Crystals of space group P3m1: shear modulus, density and elastic constant C12

The table below lists the shear modulus, density and elastic constant C12 of 10 crystals of space group P3m1, all calculated with PET-MAD-S 1.6+D3(BJ) in UPET 0.3.1.

| crystal | shear modulus (GPa) | density (g/cm³) | C12 (GPa) |
|---|---|---|---|
| GePbC2 | 80.9 | 8.39 | 67.8 |
| SiPbC2 | 84.0 | 7.65 | 80.0 |
| ScGaInN3 | 110.3 | 6.88 | 160.8 |
| GeC | 150.7 | 5.95 | 92.0 |
| YAgS2 | 17.0 | 4.71 | 44.6 |
| CsRbSnF6 | 15.2 | 4.70 | 22.2 |
| GaInS2 | 20.2 | 4.35 | 32.6 |
| Ge4SeS7 | 24.5 | 4.11 | 57.7 |
| Zn3BeS4 | 38.6 | 3.84 | 59.4 |
| Mg2BrCl3 | 16.0 | 2.81 | 18.3 |

On the whole, crystals with a higher density also have a higher elastic constant C12, though not every pair follows this. Not all crystals follow this pattern. The density is higher for CsRbSnF6 (4.70 g/cm³) than for Zn3BeS4 (3.84 g/cm³), whereas the elastic constant C12 of CsRbSnF6 (22.2 GPa) is lower than that of Zn3BeS4 (59.4 GPa). Comparing GePbC2 with ScGaInN3 gives a further exception. Although GePbC2 has the higher density of the two (8.39 g/cm³ versus 6.88 g/cm³), its elastic constant C12 is lower: 67.8 GPa for GePbC2 and 160.8 GPa for ScGaInN3. The mean density is 7.33 g/cm³ among the 3 crystals that contain carbon, compared with 4.49 g/cm³ among the rest.